### The band gap, ionisation energy and electron affinity of films that contain aluminium from calculation

We calculated the band gap, ionisation energy and electron affinity of 9 films that contain aluminium with PBEsol in SIESTA and list the results below. Geometries come from a separate, earlier relaxation with r2SCAN.

```
crystal           crystal structure    film  band gap (eV)  ionisation energy (eV)  electron affinity (eV)
YSc2AlInN5(010)                Imm2   9.2 Å           0.85                    3.74                    2.89
Al2SbP(11-20)                  P3m1  18.4 Å           0.69                    4.48                    3.79
InAlN2(11-20)                   R3m   5.0 Å           0.48                    4.79                    4.31
AlGa2As3(110)                Cmc2_1  11.8 Å           1.36                    5.06                    3.70
Al5As3P2(100)                 I-4m2   5.9 Å           0.29                    5.28                    4.99
Ga3AlAs4(11-20)                P3m1   6.0 Å           0.95                    5.37                    4.42
AlN(110)                zinc blende  15.5 Å           2.73                    5.65                    2.91
AlGa2N3(100)                 Cmc2_1   9.5 Å           2.30                    5.87                    3.56
ScAl2GaO6(10-10)              P-3m1   5.4 Å           2.29                    6.43                    4.13
```

Ordered by ionisation energy, the crystals fall roughly into the same order of band gap. Al5As3P2(100) is an exception: its ionisation energy is higher than that of YSc2AlInN5(010) (5.28 eV against 3.74 eV), yet its band gap is smaller (0.29 eV against 0.85 eV).